**Minimum direct gap and mean nearest-neighbour distance of crystals that contain chlorine**

The minimum direct gap and mean nearest-neighbour distance given here for 12 crystals that contain chlorine are results of PBEsol+D3(BJ) calculations run in GPAW. Unlike the other columns, the mean atomic mass is not calculated but taken from the formula.

```
crystal     structure  minimum direct gap (eV)  mean nearest-neighbour distance (Å)  mean atomic mass (u)
Na3ClO          Pm-3m                     2.22                                 2.39                  24.1
BaCl2            Pnma                     4.76                                 3.06                  69.4
Na2BrCl          R-3m                     4.35                                 2.80                  40.3
NaICl2           R-3m                     2.19                                 2.69                  55.2
Cs2BrCl        P4/mmm                     4.73                                 3.53                  95.3
Cs2BrCl          R-3m                     4.65                                 3.43                  95.3
MgCl2            R-3m                     5.48                                 2.48                  31.7
Li6NCl3         P-3m1                     2.17                                 2.23                  16.2
CsBa2PCl2       P-6m2                     1.28                                 3.22                  84.9
Al2Se2BrCl       Pmm2                     1.33                                 2.45                  54.5
CsICl2           R-3m                     2.38                                 2.77                  82.7
CsCl        rock salt                     5.10                                 3.39                  84.2
```

The mean nearest-neighbour distance ranges from 2.23 Å for Li6NCl3 to 3.53 Å for Cs2BrCl (P4/mmm). A larger mean nearest-neighbour distance mostly goes with a higher mean atomic mass in this table. Na2BrCl has a larger mean nearest-neighbour distance than NaICl2, 2.80 Å against 2.69 Å. Its mean atomic mass is nevertheless lower, 40.3 u against 55.2 u. A similar mean nearest-neighbour distance does not imply a similar mean atomic mass: Na2BrCl and CsICl2 have mean nearest-neighbour distances of 2.80 Å and 2.77 Å but mean atomic masses of 40.3 u and 82.7 u.